**Crystals that contain nitrogen compared by band gap and effective electron mass**

This section collects band gap and effective electron mass for 10 crystals that contain nitrogen. The values are results of PBEsol calculations carried out with SIESTA. Structural relaxation had been done separately, with PBE, prior to the calculations reported here.

| crystal | structure | band gap (eV) | electron mass (mₑ) |
|---|---|---|---|
| Ge2SnN4 | I-42d | 0.8 | 0.13 |
| YGa5N6 | P3m1 | 1.5 | 0.16 |
| Si2PbN4 | I-42d | 0.8 | 0.27 |
| Hf3Ge3N8 | P-6 | 1.3 | 0.32 |
| ScInN2 | Amm2 | 0.8 | 0.36 |
| Si3Ge3N8 | C2 | 2.7 | 0.37 |
| YScInN3 | Imm2 | 1.1 | 0.38 |
| Hf2GeN4 | Pm | 1.2 | 0.40 |
| Al3In2As3N8 | Pm | 0.7 | 0.43 |
| Hf5GeN8 | I-4 | 1.7 | 0.67 |

The effective electron mass ranges from 0.13 mₑ for Ge2SnN4 to 0.67 mₑ for Hf5GeN8. No clear connection between the effective electron mass and the band gap can be seen in these data. The 3 crystals that contain hafnium have a mean effective electron mass of 0.46 mₑ, the others one of 0.30 mₑ.